**Table of surface energy, band gap and ionisation energy for films that contain selenium**

For each of 12 films that contain selenium, the table gives the surface energy, band gap and ionisation energy as calculated with PBEsol in VASP.

```
crystal            crystal structure    film  surface energy (J/m²)  band gap (eV)  ionisation energy (eV)
GePbSeS(100)                  Pmn2_1   8.0 Å                   0.27            0.9                     4.6
Hg2TeSe(11-20)                  P3m1   6.7 Å                   0.15            1.0                     5.3
Mg5Se2S3(010)                     Cm   6.1 Å                   0.60            2.8                     6.0
MgZnSe2(11-20)                   R3m  12.2 Å                   0.43            2.1                     5.9
MgZn3CdSe5(100)                 Imm2   4.1 Å                   0.34            2.2                     5.7
NaLiSb2Se4(010)                   Cm   5.7 Å                   0.16            0.6                     4.9
ZnSe(110)                zinc blende   4.0 Å                   0.34            2.4                     5.8
LaSeF(11-20)                P6_3/mmc   8.4 Å                   0.77            2.0                     5.0
RbGdSe2(11-20)                  R-3m   6.3 Å                   0.64            0.9                     4.0
GeSn4Te4Se(11-20)                R3m   4.3 Å                   0.27            0.6                     4.5
Mg2ZnSe2S(100)                Cmc2_1  18.5 Å                   0.50            2.5                     6.1
BaSeS3(100)                   P2_1/m  16.3 Å                   0.32            1.1                     4.8
```

The mean band gap is 2.4 eV for the 4 crystals that contain magnesium and 1.2 eV for all other crystals in the table. Crystals with a larger band gap mostly have a higher ionisation energy as well. An exception to this is GePbSeS(100). Its band gap (0.9 eV) is larger than that of NaLiSb2Se4(010) (0.6 eV), yet its ionisation energy (4.6 eV) is lower than the 4.9 eV of NaLiSb2Se4(010).